For 12 films with (110) faces, the table gives the surface energy and density of states near the Fermi level, all calculated in VASP 6.6.1 at the PBE level.

<table>
<tr><th>crystal</th><th>crystal structure</th><th>film</th><th>surface energy (J/m²)</th><th>DOS within 0.2 eV of the Fermi level (states/eV per atom)</th></tr>
<tr><td>CoNiMo2(110)</td><td>Pmmm</td><td>4.3 Å</td><td>2.336</td><td>1.3</td></tr>
<tr><td>IrRu(110)</td><td>P4/mmm</td><td>11.4 Å</td><td>3.049</td><td>1.2</td></tr>
<tr><td>Ta2AlCu(110)</td><td>Pmmm</td><td>7.0 Å</td><td>2.052</td><td>1.0</td></tr>
<tr><td>W(110)</td><td>bcc</td><td>6.8 Å</td><td>3.343</td><td>0.9</td></tr>
<tr><td>NiSiGe(110)</td><td>half-Heusler</td><td>5.9 Å</td><td>0.985</td><td>0.6</td></tr>
<tr><td>MnSb4(110)</td><td>C2/m</td><td>11.8 Å</td><td>0.670</td><td>0.5</td></tr>
<tr><td>CuSn4(110)</td><td>Ccce</td><td>11.4 Å</td><td>0.426</td><td>0.5</td></tr>
<tr><td>Cr3Se4(110)</td><td>C2/m</td><td>7.0 Å</td><td>0.549</td><td>0.4</td></tr>
<tr><td>Al2Cu(110)</td><td>Immm</td><td>11.3 Å</td><td>0.713</td><td>0.4</td></tr>
<tr><td>HfTiCN(110)</td><td>P4/mmm</td><td>4.5 Å</td><td>1.481</td><td>0.3</td></tr>
<tr><td>LaC2(110)</td><td>I4/mmm</td><td>5.6 Å</td><td>0.559</td><td>0.3</td></tr>
<tr><td>LiInO(110)</td><td>P4/mmm</td><td>4.3 Å</td><td>0.436</td><td>0.2</td></tr>
</table>

W(110) comes out on top for surface energy with 3.343 J/m², while CuSn4(110) sits at the bottom with 0.426 J/m². The density of states near the Fermi level and the surface energy mostly move together, so a higher density of states near the Fermi level usually means a higher surface energy. CuSn4(110) doesn't follow this tendency: its density of states near the Fermi level is higher than that of HfTiCN(110) (0.5 states/eV per atom against 0.3 states/eV per atom), yet its surface energy is lower (0.426 J/m² against 1.481 J/m²).